For 8 crystals of space group Pmm2, we collect here the band gaps as calculated with PBE0 using VASP 6.6.1. The structures used here come from a prior relaxation with LDA. The mean atomic mass in the table requires no calculation, since it follows from the formula.

<table>
<tr><th>crystal</th><th>mean atomic mass (u)</th><th>band gap (eV)</th></tr>
<tr><td>Si2GeSn</td><td>62</td><td>1.31</td></tr>
<tr><td>Cd4Te2SeS</td><td>102</td><td>2.12</td></tr>
<tr><td>Cd4Te3S</td><td>108</td><td>2.13</td></tr>
<tr><td>Cd4Se3S</td><td>90</td><td>2.43</td></tr>
<tr><td>Ba2HfTiO6</td><td>60</td><td>4.57</td></tr>
<tr><td>BaSrZrTiO6</td><td>46</td><td>4.85</td></tr>
<tr><td>BaSrHfTiO6</td><td>55</td><td>4.91</td></tr>
<tr><td>BaSrTiSnO6</td><td>49</td><td>5.46</td></tr>
</table>

Of all entries, BaSrTiSnO6 shows the largest band gap, 5.46 eV, and Si2GeSn the smallest, 1.31 eV. In this set the band gap and the mean atomic mass pull in opposite directions: where the band gap is larger, the mean atomic mass is mostly lower. Cd4Te3S does not fit this tendency: its band gap is larger than that of Si2GeSn (2.13 eV against 1.31 eV), yet its mean atomic mass is higher (108 u against 62 u). On average, the band gap comes to 4.95 eV for the 4 crystals that contain oxygen and to 2.00 eV for the others.